Overview of the calculated minimum optical phonon frequency and birefringence of crystals that contain aluminium

For 7 crystals that contain aluminium, the minimum optical phonon frequency and birefringence were calculated with PBEsol using the unnamed plane-wave code, and the results are given in the table. The mean atomic mass listed in the table is obtained from the formula alone, not from the calculations.

\begin{tabular}{lrrr}
\hline
crystal & min. optical phonon at Γ (cm⁻¹) & birefringence, extraordinary less ordinary index & mean atomic mass (u) \\
\hline
AlAgO2 (R-3m) & 100 & -0.17 & 41.71 \\
LaYAl2O6 (R32) & -89 & -0.04 & 37.78 \\
Mg2TaAlO6 (Fm-3m) & -310 & 0.00 & 35.25 \\
Cs3AlF6 (Fm-3m) & -46 & 0.00 & 53.97 \\
MgAl2O4 (spinel) & 254 & 0.00 & 20.32 \\
Al11InO17 (P6\_3/mmc) & 36 & 0.02 & 23.57 \\
AlB2N3 (P3m1) & 123 & 0.04 & 15.10 \\
\hline
\end{tabular}

The highest birefringence in the table is found for AlB2N3 (0.04), and the lowest birefringence for AlAgO2 (-0.17). An inverse relation between mean atomic mass and birefringence is seen: the crystals with a higher mean atomic mass mostly show a lower birefringence. One deviation is seen for Cs3AlF6 compared with LaYAl2O6: the mean atomic mass is higher for Cs3AlF6 (53.97 u) than for LaYAl2O6 (37.78 u), whereas the birefringence of Cs3AlF6 (0.00) is higher than that of LaYAl2O6 (-0.04).

Imaginary frequencies are given as negative values in the table. Their presence shows that the structure is unstable in this form.